### Table of formation energy, maximum zone-centre phonon frequency without LO shift, minimum optical phonon frequency and volume per atom for a set of crystals that contain aluminium

We ran MACE-MPA-0 calculations in MACE for 11 crystals that contain aluminium. The table gives the resulting formation energy, maximum zone-centre phonon frequency without LO shift, minimum optical phonon frequency and volume per atom for each of them.

| crystal | formation energy (eV/atom) | max. phonon at Γ, no LO shift (cm⁻¹) | min. optical phonon at Γ (cm⁻¹) | volume per atom (Å³) |
|---|---|---|---|---|
| ScAl2GaO6 (I-42m) | -2.6833 | 1007 | -317.75 | 9.6 |
| CaHfAl2O6 (I-42m) | -3.1936 | 787 | -241.44 | 10.0 |
| Sc3Al2GaN6 (Pmm2) | -1.3231 | 673 | -69.59 | 10.3 |
| Al3GaPN3 (P3m1) | -0.9694 | 695 | 89.24 | 12.8 |
| Ta2Al9W (Fmmm) | -0.2844 | 384 | 70.82 | 15.0 |
| ZrAlIn2BO6 (R3m) | -2.2663 | 1116 | -66.64 | 15.8 |
| Al5Ag (P2/m) | 0.0038 | 257 | 69.81 | 16.6 |
| AlAg (WC type) | -0.0495 | 228 | 116.10 | 16.9 |
| AlGaInP3 (Imm2) | -0.4158 | 411 | 76.80 | 22.7 |
| AlGa7Sb2P6 (Pm) | -0.3294 | 421 | 54.92 | 23.0 |
| AlIn2Sb2P (P3m1) | -0.1638 | 384 | 35.32 | 30.4 |

The highest formation energy belongs to Al5Ag and the lowest formation energy to CaHfAl2O6, with 0.0038 eV/atom and -3.1936 eV/atom respectively. On the whole, the formation energy and the maximum zone-centre phonon frequency without LO shift run against each other: where the formation energy is higher, the maximum zone-centre phonon frequency without LO shift tends to be lower. Compare ZrAlIn2BO6 with CaHfAl2O6: the formation energy is higher for ZrAlIn2BO6 (-2.2663 eV/atom against -3.1936 eV/atom), while the maximum zone-centre phonon frequency without LO shift is higher (1116 cm⁻¹ against 787 cm⁻¹). The 3 crystals that contain oxygen have a mean formation energy of -2.7144 eV/atom, compared with -0.4415 eV/atom for the rest.

Negative values in this table of phonon frequencies are imaginary frequencies, listed with a minus sign by convention. Where they appear, the structure is not stable as given. These results don't show which of the crystals can be made in practice, and a few of them exist only on paper.